## Calculated mean nearest-neighbour distance, Debye temperature, formation energy and bulk modulus: crystals that contain oxygen

This table gives calculated values of the mean nearest-neighbour distance, Debye temperature, formation energy and bulk modulus for 8 crystals that contain oxygen. All values come from MACE-MPA-0 calculations run in MACE 0.3.16.

| crystal | structure | mean nearest-neighbour distance (Å) | elastic Debye temperature (K) | formation energy (eV/atom) | bulk modulus (GPa) |
|---|---|---|---|---|---|
| BaO | rock salt | 2.7954 | 287.4 | -2.594 | 63.8 |
| ZrSi2GeO8 | C2 | 1.6738 | 308.7 | -2.705 | 15.2 |
| Ru3PbO8 | C2/m | 1.9932 | 425.9 | -1.101 | 166.4 |
| TiCO4 | F-43m | 1.4475 | 467.1 | -2.078 | 130.6 |
| Cs2NbSbO6 | Fm-3m | 2.2535 | 509.9 | -1.874 | 134.1 |
| ScGaO3 | R-3c | 1.8817 | 552.9 | -2.736 | 135.3 |
| KSrNbPO6 | F-43m | 1.9889 | 624.7 | -2.345 | 170.5 |
| Sc2SiO5 | Cmc2_1 | 1.8645 | 664.9 | -3.270 | 165.6 |

The bulk modulus and the Debye temperature tend to move together in this table, although not every pair of crystals follows the pattern. Ru3PbO8 and Cs2NbSbO6 go against this tendency. The bulk modulus is 166.4 GPa for Ru3PbO8 and 134.1 GPa for Cs2NbSbO6, so it is higher for Ru3PbO8, but the Debye temperature of Ru3PbO8 is lower: 425.9 K compared with 509.9 K. The bulk modulus ranges from 15.2 GPa for ZrSi2GeO8 to 170.5 GPa for KSrNbPO6. A close bulk modulus does not mean a close Debye temperature. For Ru3PbO8, the bulk modulus is 166.4 GPa and the Debye temperature 425.9 K, for Sc2SiO5 the bulk modulus is 165.6 GPa and the Debye temperature 664.9 K.